## Distance to the site's neighbours and change in volume per atom of point defects in crystals that contain silicon

Here we look at 17 point defects in crystals that contain silicon. Their distance to the site's neighbours and change in volume per atom were calculated in VASP with SCAN, and the table below shows the results.

\begin{tabular}{lrrrr}
\hline
crystal & crystal structure & defect & mean distance to neighbours (Å) & change in volume (\%) \\
\hline
Si & Ia-3 & 6.25\% Bi & 2.72 & 5.27 \\
Si7Sn & R3m & 14.3\% Al & 2.51 & 2.79 \\
HfPtSi & Pnma & In-doped, cell of 24 atoms & 2.75 & 2.71 \\
Si5Sn & P3m1 & 20\% Ga & 2.44 & 2.49 \\
Si4Ge7Sn & P3m1 & Sb-doped, cell of 36 atoms & 2.66 & 2.33 \\
ZrSi & Pnma & 25\% Al, −1.6\% biaxial strain in the (001) plane & 2.73 & 1.85 \\
SnSiO4 & Cmmm & 12.5\% N & 2.06 & 1.84 \\
Zr3HfSi4S4 & I4mm & 25\% As & 2.67 & 1.32 \\
Si5Ge & Imm2 & 20\% As & 2.41 & 1.31 \\
SiC & P3m1 & 5\% B & 1.94 & 1.13 \\
Zr4Co7Si6 & Im-3m & Pt-doped, cell of 34 atoms & 2.56 & 1.02 \\
IrSi & P2\_13 & Zn-doped, cell of 32 atoms & 2.72 & 0.97 \\
SiSn & R3m & 4.76\% Al & 2.63 & 0.22 \\
ZrTiSi2 & Pm & 25\% Ta & 2.70 & -0.24 \\
Mg2Si & antifluorite & P-doped, cell of 24 atoms & 2.77 & -0.96 \\
CaSi2 & R-3m & 12.5\% Sc & 2.94 & -2.77 \\
Si4Ge7Sn3 & R3m & 14.3\% C & 2.27 & -7.53 \\
\hline
\end{tabular}

A plot of the distance to the site's neighbours against the change in volume per atom would show the points scattered without a clear trend. As for the change in volume per atom, the two ends of the range are marked by Si with 6.25% Bi with 5.27 % and by Si4Ge7Sn3 with 14.3% C with −7.53 %.